Density and volume per atom computed for a set of crystals of space group P3m1

For 17 crystals of space group P3m1, the density and volume per atom were calculated with PET-OMat-S using UPET 0.3.1, and the results are given below. Unlike the other columns, the mean atomic mass was obtained from the formula alone.

```
crystal     mean atomic mass (u)  density (g/cm³)  volume per atom (Å³)
Ti2CN                      30.44            5.100                  9.91
Ti2NbMo3N6                 46.71            7.693                 10.08
Ta2Nb3VN6                  64.63           10.056                 10.67
MnFeCo4Ni2                 57.99            8.829                 10.91
MgGeN2                     31.24            4.205                 12.34
Al3Ga3PN5                  32.59            4.370                 12.38
Al3In5N8                   47.94            5.702                 13.96
VCoRuSi6                   42.16            4.875                 14.36
YAlN2                      35.98            4.155                 14.38
ZnBeSe2                    58.08            4.718                 20.45
InNiAu2Sn                 137.23           11.136                 20.46
MgGeSnS3                   51.97            4.092                 21.09
In3P2N                     70.07            5.098                 22.82
Ga6Sb3As2P                 80.37            5.065                 26.35
In2BSb2P                   85.82            5.353                 26.63
GaIn3As4                   89.23            5.247                 28.24
Cd4Hg2Se5S                106.48            5.978                 29.58
```

At 29.58 Å³, Cd4Hg2Se5S showed the largest volume per atom of the table. Ti2CN showed the smallest volume per atom, at 9.91 Å³. As a tendency, the volume per atom was larger for crystals with a higher mean atomic mass. Against this tendency, the volume per atom of Ta2Nb3VN6 (10.67 Å³) was smaller than that of YAlN2 (14.38 Å³), even though its mean atomic mass was higher (64.63 u against 35.98 u). The mean atomic mass of MnFeCo4Ni2 (57.99 u) was close to that of ZnBeSe2 (58.08 u). Their volume per atom, however, was clearly different, at 10.91 Å³ and 20.45 Å³. Averaged over the 8 crystals that contain nitrogen, the volume per atom was 13.32 Å³. For the remaining crystals the mean was 22.01 Å³. Calculations of this kind did not show whether all of these crystals can be made, and some exist only on paper.